I ran LDA calculations in GPAW for 9 crystals of space group Pm-3m and collected their density, Debye temperature and bulk modulus in the table below.

\begin{tabular}{lrrr}
\hline
crystal & density (g/cm³) & elastic Debye temperature (K) & bulk modulus (GPa) \\
\hline
CaB6 & 2.5 & 909 & 161.5 \\
Ti3InN4 & 6.6 & 760 & 278.6 \\
Hf3NbC4 & 12.0 & 608 & 285.4 \\
Mg3PbS4 & 4.4 & 396 & 74.9 \\
Sc4Sb3As & 5.7 & 324 & 81.1 \\
Mg3PbSe4 & 5.6 & 307 & 64.1 \\
MgPb3Se4 & 7.7 & 231 & 59.8 \\
Hg3PbF8 & 9.4 & 218 & 112.6 \\
CsLi3Br4 & 3.3 & 182 & 21.7 \\
\hline
\end{tabular}

CaB6 has the highest Debye temperature in the table, 909 K, and CsLi3Br4 has the lowest Debye temperature, 182 K. As a rule in this table, a higher Debye temperature goes together with a higher bulk modulus. CaB6 and Hf3NbC4 go against this. CaB6 has the higher Debye temperature of the two, 909 K compared with 608 K, but its bulk modulus, 161.5 GPa, is lower than the 285.4 GPa of Hf3NbC4.